### Table of work function, surface energy and band gap for films with (11-20) faces

LDA calculations in Quantum ESPRESSO 7.5 gave the work function, surface energy and band gap listed here for 16 films with (11-20) faces.

```
crystal          crystal structure   film  work function (eV)  surface energy (J/m²)  band gap (eV)
TiClF(11-20)              P6_3/mmc  6.1 Å               4.171                 -0.158            0.0
VMoN2(11-20)              P6_3/mmc  4.2 Å               4.249                  3.209            0.0
SrAgAs(11-20)             P6_3/mmc  6.7 Å               4.254                  1.079            0.0
GePb(11-20)                   R-3m  5.1 Å               4.286                  0.462            0.0
V2CO(11-20)                   R-3m  8.7 Å               4.304                  2.772            0.0
MnBi(11-20)              NiAs type  8.3 Å               4.384                  1.036            0.0
WMo2C3(11-20)                P-6m2  8.6 Å               4.719                  4.090            0.0
InNiCu(11-20)                 P3m1  8.4 Å               4.749                  1.337            0.0
CrAgTeSe(11-20)                R3m  3.8 Å               4.848                  0.485            0.0
RuWN2(11-20)                  P3m1  8.5 Å               4.870                  1.742            0.0
CrCuSe2(11-20)                 R3m  7.3 Å               4.880                  0.668            0.0
NiPd(11-20)                   R-3m  6.6 Å               4.931                  2.299            0.0
MoP(11-20)                 WC type  4.8 Å               4.995                  2.732            0.0
Ag2F(11-20)              CdI2 type  5.8 Å               5.017                  1.025            0.0
CoPdO2(11-20)                 R-3m  4.2 Å               5.026                  2.062            0.0
B2SbAs(11-20)                  R3m  5.3 Å               5.485                  1.532            0.0
```

Across these crystals, work function and surface energy do not follow each other in any clear way. At 4.090 J/m², the surface energy of WMo2C3(11-20) is the highest in the table. At -0.158 J/m², that of TiClF(11-20) is the lowest.